The table below contains 7 crystals of three elements, together with their band gaps as calculated in VASP 6.6.1 with HSE06. The structures entering these calculations were taken from an earlier relaxation with PBE. Unlike the other columns, the mean atomic mass is not calculated but taken from the formula.

```
crystal                    mean atomic mass (u)  band gap (eV)
AlTlF4 (I4/mcm)                            51.2           5.50
RbZnF3 (cubic perovskite)                  41.6           6.04
Si2CO6 (C2)                                18.2           8.08
ScAgS2 (R3m)                               54.2           2.28
GaCuO2 (P6_3/mmc)                          41.3           2.22
GaIn5P6 (Pm)                               69.1           1.33
In2SbAs (P-4m2)                           106.6           0.00
```

Among these crystals, the band gap of Si2CO6 is the largest, at 8.08 eV. That of In2SbAs is the smallest, at 0.00 eV. As a general tendency, the mean atomic mass is lower where the band gap is larger. One exception concerns AlTlF4 and GaCuO2. The band gap is larger for AlTlF4 (5.50 eV) than for GaCuO2 (2.22 eV), while the mean atomic mass of AlTlF4, at 51.2 u, is higher than that of GaCuO2, at 41.3 u.